Computed values of volume per atom and density in crystals of space group Imma

The unnamed code was used with PBE to calculate volume per atom and density. The calculations cover 8 crystals of space group Imma. The table below gives the results. The mean atomic mass is fixed by the composition. The calculations play no part in it.

```
crystal  mean atomic mass (u)  volume per atom (Å³)  density (g/cm³)
H                         1.0                  3.42             0.49
C                        12.0                  6.61             3.02
CO2                      14.7                 11.29             2.16
HfSi2                    78.2                 16.24             8.00
ZrS2                     51.8                 21.18             4.06
SiSe3                    66.2                 24.35             4.52
Si2Sn                    58.3                 24.82             3.90
KAg                      73.5                 34.29             3.56
```

The density is highest for HfSi2 (8.00 g/cm³) and lowest for H (0.49 g/cm³). Sorting by mean atomic mass gives a rough picture of the density. Crystals with a higher mean atomic mass mostly also have a higher density. KAg and ZrS2 are an example of an exception. Although the mean atomic mass of KAg is higher, at 73.5 u against 51.8 u, its density is lower, at 3.56 g/cm³ against 4.06 g/cm³. Although the atoms of KAg are heavier than those of ZrS2, KAg has the lower density. This follows from the larger room its atoms occupy, with a volume per atom of 34.29 Å³ against 21.18 Å³. Of the crystals in the table, 3 contain silicon. Their mean density is 5.47 g/cm³. For the rest the mean is 2.66 g/cm³.